Volume per atom and maximum atomic spin moment of 10 crystals that contain cobalt, from PBE+U calculations in VASP. Unlike the other columns, mean atomic mass follows directly from the formula.

| crystal | structure | volume per atom (Å³) | mean atomic mass (u) | max. spin moment of an atom (μB) |
|---|---|---|---|---|
| Mg6MnCoO8 | P4/mmm | 9.9 | 24 | 4.57 |
| CdCo3O4 | R-3c | 11.6 | 44 | 2.66 |
| NaLa4CoO8 | Cmmm | 13.9 | 55 | 1.83 |
| Mn7Co5O16 | C2 | 10.7 | 33 | 4.53 |
| Li2Mn3CoO8 | C2/m | 10.1 | 26 | 3.87 |
| RbKCoO2 | P2_12_12_1 | 20.6 | 43 | 2.50 |
| LiGaCoF6 | P321 | 11.2 | 28 | 2.81 |
| CoPtIr2O6 | P2/m | 11.5 | 73 | 2.70 |
| CoNi3Sb4O12 | P-1 | 11.9 | 46 | 2.68 |
| Mn4FeCoO8 | F-43m | 11.3 | 33 | 4.19 |

- Maximum atomic spin moment is largest for Mg6MnCoO8 (4.57 μB) and smallest for NaLa4CoO8 (1.83 μB).
- Crystals with a larger maximum atomic spin moment mostly have a smaller volume per atom.
- Mn7Co5O16 and Li2Mn3CoO8 go against this. Mn7Co5O16 has the larger maximum atomic spin moment (4.53 μB against 3.87 μB) but a larger volume per atom (10.7 Å³ against 10.1 Å³).
- Averaged over the 4 crystals that contain manganese, maximum atomic spin moment is 4.29 μB. The remaining crystals average 2.53 μB.